The following table contains calculated longitudinal speed of sound, transverse speed of sound and shear modulus for 13 crystals that contain niobium. The calculations used PET-OMat-S as implemented in UPET 0.3.1. The mean atomic mass given in the table derives from the formula alone.

```
crystal,structure,longitudinal speed of sound (km/s),transverse speed of sound (km/s),shear modulus (GPa),mean atomic mass (u)
NbH2,fluorite,6.7,3.366,74.4,31.6
Nb3CN2,I4/mmm,7.7,4.230,140.1,53.1
Nb2Mo2SeS5,Pm,5.1,3.014,52.2,61.7
Ta2Nb2CrN5,P-6m2,7.1,4.108,177.4,67.0
Nb2MnCo3,P6_3/mmc,6.0,3.331,99.7,69.6
LuNbC2,R-3m,6.6,3.996,152.0,73.0
Ta3Nb3C2N4,Pmm2,7.2,4.178,193.9,75.1
TaNb3As2P2,Pmm2,6.1,3.427,96.6,83.9
Hf2Ta2NbCN4,Cm,5.7,3.015,116.7,88.0
Nb6AlIr,Pm-3,5.5,2.911,78.0,97.1
ZrNbAg2,Amm2,4.4,2.014,35.8,100.0
Ta4Nb2CN2,C2,5.6,2.889,106.3,105.5
ZrHfNb4,F-43m,4.3,1.518,20.3,106.9
```

- In general, the transverse speed of sound is higher where the longitudinal speed of sound is higher.
- Although Ta4Nb2CN2 has a higher longitudinal speed of sound than Nb2Mo2SeS5 (5.6 km/s and 5.1 km/s), its transverse speed of sound of 2.889 km/s is lower than the 3.014 km/s of Nb2Mo2SeS5.
- Nb3CN2 has the highest longitudinal speed of sound in the table, 7.7 km/s. The lowest value, 4.3 km/s, belongs to ZrHfNb4.
- For the 5 crystals that contain nitrogen, the longitudinal speed of sound averages 6.7 km/s. The remaining crystals average 5.6 km/s.